**Computed maximum shift of a host atom, outward shift of the neighbours and defect formation energy of point defects in crystals that contain nitrogen**

The table lists the maximum shift of a host atom, outward shift of the neighbours and defect formation energy of 11 point defects in crystals that contain nitrogen, calculated with PET-OMat-S+D3(BJ) in UPET.

```
crystal	crystal structure	defect	max. shift of a host atom (Å)	mean outward shift of neighbours (Å)	defect formation energy (eV)
Sc5In2N7	C2/m	Sc vacancy (site 1 of 3), cell of 27 atoms	0.1	0.13	9.5
Mg2SiSnN4	I-4	Sn vacancy, cell of 31 atoms	0.2	0.20	7.8
Al2Ga3In3N8	Cm	In vacancy (site 3 of 3), cell of 31 atoms	0.1	0.08	5.8
Al2InB5N8	I-4m2	In-on-Al antisite, cell of 32 atoms	0.2	0.17	4.9
LiH2N	I-4	Li vacancy (4-fold site), cell of 31 atoms	0.4	0.12	3.2
Si3N4	P6_3/m	N vacancy (site 2 of 2), cell of 27 atoms	0.1	-0.04	3.0
Si5GeN8	I-4	Ge-on-Si antisite (site 2 of 2), cell of 28 atoms	0.1	0.09	2.3
Sc4AlN5	C2/m	Al-on-Sc antisite (site 1 of 2), cell of 30 atoms	0.1	-0.07	2.0
Al2GaInN4	Pm	Al-on-In antisite, cell of 32 atoms	0.2	-0.21	-3.3
Al5InN6	P3m1	Al-on-In antisite, cell of 48 atoms	0.3	-0.19	-3.8
Sc2AlInN4	P2/m	Sc-on-In antisite, cell of 32 atoms	0.1	-0.05	-4.7
```

The Sn vacancy in Mg2SiSnN4 tops the table in outward shift of the neighbours with 0.20 Å. The Al-on-In antisite in Al2GaInN4 sits at the bottom with -0.21 Å. Crystals with a higher defect formation energy mostly have a larger outward shift of the neighbours as well.

The trend fails for the In vacancy in Al2Ga3In3N8 against the Li vacancy in LiH2N: the In vacancy in Al2Ga3In3N8 leads in defect formation energy (5.8 eV against 3.2 eV), but its outward shift of the neighbours is smaller (0.08 Å against 0.12 Å). Averaged over the 6 crystals that contain aluminium, the outward shift of the neighbours is -0.04 Å. The other crystals average 0.10 Å. All defects are neutral, and their energies refer to atoms exchanged with the pure elements.